Computed values of maximum atomic spin moments: crystals that contain platinum

This table contains calculated maximum atomic spin moments for 18 crystals that contain platinum. Method: PBEsol. Program: GPAW 26.7.0. Lattice parameters and atomic positions come from an earlier relaxation with PBE. Mean atomic mass: obtained from the formula, not computed.

| crystal | structure | mean atomic mass (u) | max. spin moment of an atom (μB) |
|---|---|---|---|
| TiPdPt2 | P4mm | 136.11 | 0.030 |
| CoPt | CsCl type | 127.01 | 1.945 |
| CoNiPt2 | Cmmm | 126.95 | 1.933 |
| MnInPt | P6_3/mmc | 121.61 | 3.679 |
| Fe3Pt2 | Immm | 111.54 | 2.854 |
| NiCu3Pt2 | P-3m1 | 106.58 | 0.737 |
| MnGaPtRu | F-43m | 105.20 | 3.343 |
| Mn5Pd3Pt2 | P2/m | 98.41 | 3.806 |
| MnCoNiPt | P4mm | 91.91 | 2.719 |
| Fe3Ni3Pt2 | P-4m2 | 91.72 | 2.841 |
| Al5CoPt3Ru | Amm2 | 88.02 | 0.205 |
| MnFe4Ni3Pt2 | P4mm | 84.46 | 3.275 |
| MnFe6Pt | Cmmm | 73.14 | 2.477 |
| Al3CoPtRh | P4mm | 72.98 | 0.600 |
| Fe2Co7Pt | P3m1 | 71.93 | 2.486 |
| CrPtO2 | R-3m | 69.77 | 2.673 |
| Al6Co3AgPt2 | P-3m1 | 69.73 | 0.896 |
| Co21Pt2B6 | Fm-3m | 58.37 | 1.654 |

The largest maximum atomic spin moment in the table belongs to Mn5Pd3Pt2 (3.806 μB), the smallest maximum atomic spin moment to TiPdPt2 (0.030 μB). Sorting the entries by mean atomic mass does not bring the maximum atomic spin moment into any clear order. For the 3 entries that contain aluminium, the mean maximum atomic spin moment is 0.567 μB, compared with 2.430 μB for all other entries. For CrPtO2 and Al6Co3AgPt2, the mean atomic mass is 69.77 u and 69.73 u respectively, nearly the same, whereas the maximum atomic spin moment is 2.673 μB and 0.896 μB.